Each row of the table is one of 18 indium vacancies. The columns give defect formation energy, outward shift of the neighbours and maximum shift of a host atom, calculated with MACE-MPA-0+D3(BJ) and the program MACE.

| crystal | crystal structure | defect | defect formation energy (eV) | mean outward shift of neighbours (Å) | max. shift of a host atom (Å) |
|---|---|---|---|---|---|
| GaInS2 | P6_3mc | In vacancy, +1.5% biaxial strain in the (0001) plane, cell of 31 atoms | 2.932 | 0.09 | 1.402 |
| In4Se3S | P3m1 | In vacancy (site 2 of 4), cell of 31 atoms | 2.107 | −0.77 | 1.292 |
| GaIn3Te4 | P3m1 | In vacancy (site 1 of 3), cell of 31 atoms | 1.813 | −0.60 | 1.236 |
| In4TeSe2S | P3m1 | In vacancy (site 3 of 4), cell of 31 atoms | 2.410 | −0.72 | 1.122 |
| InSb | zinc blende | In vacancy, cell of 31 atoms | 1.006 | −0.50 | 0.498 |
| Al2InAs3 | P3m1 | In vacancy, cell of 23 atoms | 2.288 | −0.43 | 0.478 |
| Al3In2SbAs4 | R3m | In vacancy (next to 3 As and 1 Sb), cell of 29 atoms | 2.037 | −0.41 | 0.429 |
| GaIn2As3 | I-4m2 | In vacancy, cell of 29 atoms | 1.942 | −0.39 | 0.425 |
| GaIn4As5 | R3m | In vacancy (site 3 of 4), cell of 29 atoms | 2.224 | −0.38 | 0.386 |
| In3AsP2 | P3m1 | In vacancy (next to 3 As and 1 P), cell of 23 atoms | 2.320 | −0.34 | 0.386 |
| AlInP2 | R3m | In vacancy, cell of 27 atoms | 2.838 | −0.32 | 0.380 |
| GaInO3 | R32 | In vacancy, cell of 39 atoms | 7.475 | 0.10 | 0.356 |
| GaIn2P3 | P3m1 | In vacancy (site 2 of 2), cell of 23 atoms | 2.911 | −0.30 | 0.332 |
| Al2GaInP4 | P-42m | In vacancy, cell of 31 atoms | 2.991 | −0.26 | 0.258 |
| AlGaInN3 | Imm2 | In vacancy, cell of 29 atoms | 5.563 | 0.03 | 0.182 |
| Ga2In3N5 | R3m | In vacancy (site 3 of 3), cell of 29 atoms | 5.575 | 0.04 | 0.176 |
| ScInN2 | Amm2 | In vacancy (site 2 of 3), cell of 23 atoms | 3.609 | 0.08 | 0.168 |
| GaInN2 | P3m1 | In vacancy, cell of 35 atoms | 4.964 | −0.02 | 0.115 |

For the In vacancy in GaInO3 the outward shift of the neighbours is 0.10 Å, the largest value in the table. For the In vacancy in In4Se3S it is −0.77 Å, the smallest value. There is a general trend between the outward shift of the neighbours and the defect formation energy. It is not strict, but a larger outward shift of the neighbours mostly means a higher defect formation energy.

The In vacancy in GaIn2As3 and the In vacancy in In4TeSe2S run against this tendency. Although the In vacancy in GaIn2As3 has the larger outward shift of the neighbours (−0.39 Å, compared with −0.72 Å for the In vacancy in In4TeSe2S), its defect formation energy of 1.942 eV is lower than the 2.410 eV of the In vacancy in In4TeSe2S. Likewise, the In vacancy in GaInS2 does not follow the tendency when set beside the In vacancy in AlGaInN3. Its outward shift of the neighbours of 0.09 Å is larger than the 0.03 Å of the In vacancy in AlGaInN3. Its defect formation energy of 2.932 eV is nevertheless lower than the 5.563 eV of the In vacancy in AlGaInN3. Of the crystals in the table, 4 contain nitrogen. Their average outward shift of the neighbours is 0.03 Å. For the remaining crystals the average is −0.37 Å. We consider neutral defects only. Each energy assumes that atoms are exchanged with the pure elements.